**Surface energy relative to the bulk and H2, ionisation energy and band gap across films that contain silicon**

The table below covers 8 films that contain silicon and gives the surface energy relative to the bulk and H2, ionisation energy and band gap of each. r2SCAN calculations in VASP 6.6.1 supply every value.

| crystal | crystal structure | film | surface energy against bulk and H2 (J/m²) | ionisation energy (eV) | band gap (eV) |
|---|---|---|---|---|---|
| SiGe(100) | Iba2 | 10.2 Å, H-capped | 0.13 | 4.3 | 0.43 |
| Si3Sn(100) | P2/m | 17.1 Å, H-capped | 0.24 | 4.5 | 0.54 |
| SiGe3(100) | C2/m | 19.5 Å, H-capped | 0.30 | 4.5 | 0.90 |
| SiGe2(001) | C2/c | 9.7 Å, H-capped | 0.22 | 4.7 | 1.23 |
| Si5Sn(010) | Imm2 | 5.9 Å, H-capped | 0.14 | 4.5 | 1.34 |
| Si2Ge3Sn(100) | I-4m2 | 4.1 Å, H-capped | 0.26 | 4.8 | 1.66 |
| SiSn(010) | Imm2 | 3.7 Å, H-capped | 0.19 | 5.1 | 1.90 |
| SiC(10-10) | wurtzite | 13.4 Å, H-capped | 0.01 | 5.1 | 3.00 |

A higher ionisation energy generally goes with a larger band gap in this table. SiGe2(001) and Si5Sn(010) run against this tendency: SiGe2(001) has the higher ionisation energy (4.7 eV against 4.5 eV), yet its band gap is smaller (1.23 eV against 1.34 eV).